# Substitution energy, change in volume per atom and distance to the site's neighbours of point defects in crystals that contain manganese

The table below lists the substitution energy, change in volume per atom and distance to the site's neighbours of 11 point defects in crystals that contain manganese, all calculated with PET-OMat-S in UPET.

| crystal | crystal structure | defect | substitution energy (eV) | change in volume (%) | mean distance to neighbours (Å) |
|---|---|---|---|---|---|
| MnCoTe | half-Heusler | Zn-doped, cell of 24 atoms | 1.69 | 4.06 | 2.70 |
| MnCN2 | R-3m | S-doped, cell of 32 atoms | 2.06 | 3.56 | 1.58 |
| VMn2Al | Heusler | Sn-doped, cell of 32 atoms | 1.27 | 1.60 | 2.59 |
| Mn2CoGe | F-43m | Mo-doped, cell of 32 atoms | 0.68 | 1.37 | 2.52 |
| MnFeCo6 | Pmm2 | Ru-doped, cell of 32 atoms | 0.23 | 1.28 | 2.52 |
| MnNi9Pt2 | Cmmm | Ag-doped, cell of 24 atoms | 1.07 | 0.45 | 2.60 |
| MnBe2Co | Heusler | Ni-doped, cell of 32 atoms | −0.15 | 0.06 | 2.30 |
| MnAl | P4/mmm | Fe-doped, cell of 32 atoms | 0.03 | −0.37 | 2.65 |
| MnB2 | P6/mmm | Co-doped, cell of 24 atoms | 1.13 | −0.47 | 2.26 |
| KMn2As2 | I4/mmm | Cu-doped, cell of 25 atoms | 0.21 | −0.55 | 2.45 |
| CaMnBiAs | I4/mmm | Ni-doped, +3% biaxial strain in the (001) plane, cell of 40 atoms | −0.54 | −0.64 | 2.46 |

S-doped MnCN2 has the highest substitution energy in the table at 2.06 eV, while Ni-doped CaMnBiAs has the lowest at −0.54 eV. Crystals with a larger change in volume per atom tend to have a higher substitution energy as well, though the trend is not strict. This does not hold for Ru-doped MnFeCo6 and Co-doped MnB2: the change in volume per atom of Ru-doped MnFeCo6 is larger (1.28 % compared with −0.47 %), but its substitution energy is lower, 0.23 eV against 1.13 eV. The same happens with Ni-doped MnBe2Co and Cu-doped KMn2As2, where Ni-doped MnBe2Co has a larger change in volume per atom of 0.06 % against −0.55 % for Cu-doped KMn2As2 and still ends up with a lower substitution energy, −0.15 eV as opposed to 0.21 eV.

For all of these, the defects are neutral and the energies are referenced to atoms exchanged with the pure elements.